Listed in this table are 11 films with (100) faces, together with their band gap, mean nearest-neighbour distance and electron affinity. All values were calculated with PBE using the unnamed plane-wave code.

\begin{tabular}{lrrrrr}
\hline
crystal & crystal structure & film & band gap (eV) & mean nearest-neighbour distance (Å) & electron affinity (eV) \\
\hline
Al2O3(100) & C2/m & 5.8 Å & 4.2 & 1.799 & 2.77 \\
AlGaTeO6(100) & P-42\_1m & 9.1 Å & 1.2 & 1.898 & 6.61 \\
YSc4N5(100) & C2/m & 9.4 Å & 0.7 & 2.103 & 3.11 \\
In5AsN4(100) & Imm2 & 3.7 Å & 1.2 & 2.140 & 4.02 \\
Y2ScInN4(100) & I4/mmm & 11.9 Å & 0.3 & 2.286 & 3.12 \\
Ga2TeS2(100) & I4\_1md & 14.5 Å & 1.8 & 2.383 & 3.51 \\
ZnCd2Se2S(100) & I-4m2 & 8.4 Å & 1.5 & 2.484 & 4.25 \\
GaIn4As5(100) & Imm2 & 4.3 Å & 1.5 & 2.553 & 3.63 \\
BaCdPF(100) & P4/nmm & 10.9 Å & 1.0 & 2.606 & 2.68 \\
MgCd3HgTe5(100) & Imm2 & 4.7 Å & 1.6 & 2.776 & 3.76 \\
Na4MgTe2Cl2(100) & I4/mmm & 8.8 Å & 1.2 & 2.787 & 3.09 \\
\hline
\end{tabular}

Within this set of crystals, the electron affinity shows no evident dependence on the band gap.